For 11 crystals that contain selenium we have calculated the density of states near the Fermi level and Fermi velocity with r2SCAN, using VASP, and the results are collected in the following table. The structures used here are not relaxed with the present method but had been relaxed earlier with PBE. The mean atomic mass in the table is not a result of the calculations. It follows directly from the formula.

```
crystal  structure  DOS within 0.2 eV of the Fermi level (states/eV per atom)  mean Fermi velocity (×10⁵ m/s)  mean atomic mass (u)
CoPdSeO        R3m                                                      0.448                            2.73                    65
CrSe     NiAs type                                                      0.341                            3.47                    65
CrCuSe2       R-3m                                                      0.194                            4.32                    68
Fe2TeSe      P-6m2                                                      0.872                            3.16                    80
CdNiSe2        R3m                                                      0.450                            3.54                    82
PdSe     NiAs type                                                      0.444                            4.63                    93
AlAuSe2       P3m1                                                      0.161                            3.53                    95
WSe3     ReO3 type                                                      0.689                            5.74                   105
HgSbSe2       R-3m                                                      0.482                            6.95                   120
Hg2SeS        R-3m                                                      0.450                            4.87                   128
Hg2TeSe       R-3m                                                      0.573                            5.80                   152
```

Of all the crystals in the table, HgSbSe2 has the highest Fermi velocity, 6.95 ×10⁵ m/s, and CoPdSeO the lowest, 2.73 ×10⁵ m/s. A higher Fermi velocity mostly goes together with a higher mean atomic mass in this table, although some crystals depart from this. Compare CrCuSe2 with AlAuSe2. The Fermi velocity is 4.32 ×10⁵ m/s for CrCuSe2 and 3.53 ×10⁵ m/s for AlAuSe2, so that of CrCuSe2 is higher. Even so, the mean atomic mass of CrCuSe2, 68 u, is lower than that of AlAuSe2, 95 u. If we separate the 3 crystals that contain mercury from the rest, the mean Fermi velocity is 5.87 ×10⁵ m/s in the first group and 3.89 ×10⁵ m/s in the second. In Fermi velocity, WSe3 and Hg2TeSe are almost alike, at 5.74 ×10⁵ m/s and 5.80 ×10⁵ m/s. In mean atomic mass they are not: WSe3 has 105 u, Hg2TeSe has 152 u.